Calculated density of states near the Fermi level, surface energy and work function for films with (010) faces that contain platinum

For 10 films with (010) faces that contain platinum, the table gives the density of states near the Fermi level, surface energy and work function as calculated with PBE in CP2K.

```json
[
  {"crystal": "PtSi(010)", "crystal structure": "Pnma", "film": "5.4 Å", "DOS within 0.2 eV of the Fermi level (states/eV per atom)": 0.41, "surface energy (J/m²)": 1.45, "work function (eV)": 4.864},
  {"crystal": "NiPtSi2(010)", "crystal structure": "Pmn2_1", "film": "10.7 Å", "DOS within 0.2 eV of the Fermi level (states/eV per atom)": 0.35, "surface energy (J/m²)": 1.81, "work function (eV)": 4.845},
  {"crystal": "PdPtSi2(010)", "crystal structure": "P2_1/m", "film": "7.2 Å", "DOS within 0.2 eV of the Fermi level (states/eV per atom)": 0.37, "surface energy (J/m²)": 1.42, "work function (eV)": 4.805},
  {"crystal": "Al2CoPt2(010)", "crystal structure": "Imm2", "film": "7.4 Å", "DOS within 0.2 eV of the Fermi level (states/eV per atom)": 0.70, "surface energy (J/m²)": 1.76, "work function (eV)": 4.791},
  {"crystal": "PdPtSiGe(010)", "crystal structure": "Pmc2_1", "film": "18.5 Å", "DOS within 0.2 eV of the Fermi level (states/eV per atom)": 0.41, "surface energy (J/m²)": 1.69, "work function (eV)": 4.777},
  {"crystal": "PtGe2(010)", "crystal structure": "Pnnm", "film": "12.4 Å", "DOS within 0.2 eV of the Fermi level (states/eV per atom)": 0.47, "surface energy (J/m²)": 1.07, "work function (eV)": 4.665},
  {"crystal": "NiPtSiGe(010)", "crystal structure": "P2_1/m", "film": "3.6 Å", "DOS within 0.2 eV of the Fermi level (states/eV per atom)": 0.36, "surface energy (J/m²)": 1.03, "work function (eV)": 4.570},
  {"crystal": "NiPtSn2(010)", "crystal structure": "Pnnm", "film": "10.6 Å", "DOS within 0.2 eV of the Fermi level (states/eV per atom)": 0.53, "surface energy (J/m²)": 0.96, "work function (eV)": 4.342},
  {"crystal": "TiAl3CuPt(010)", "crystal structure": "Amm2", "film": "3.7 Å", "DOS within 0.2 eV of the Fermi level (states/eV per atom)": 0.72, "surface energy (J/m²)": 1.65, "work function (eV)": 3.868},
  {"crystal": "ZrPtSi2(010)", "crystal structure": "Pmn2_1", "film": "11.5 Å", "DOS within 0.2 eV of the Fermi level (states/eV per atom)": 0.42, "surface energy (J/m²)": 1.73, "work function (eV)": 3.720}
]
```

There is no clear link between surface energy and work function here. Of all entries, NiPtSi2(010) has the highest surface energy (1.81 J/m²) and NiPtSn2(010) the lowest surface energy (0.96 J/m²). Compare Al2CoPt2(010) and ZrPtSi2(010): nearly equal surface energy (1.76 J/m², 1.73 J/m²), clearly different work function (4.791 eV, 3.720 eV).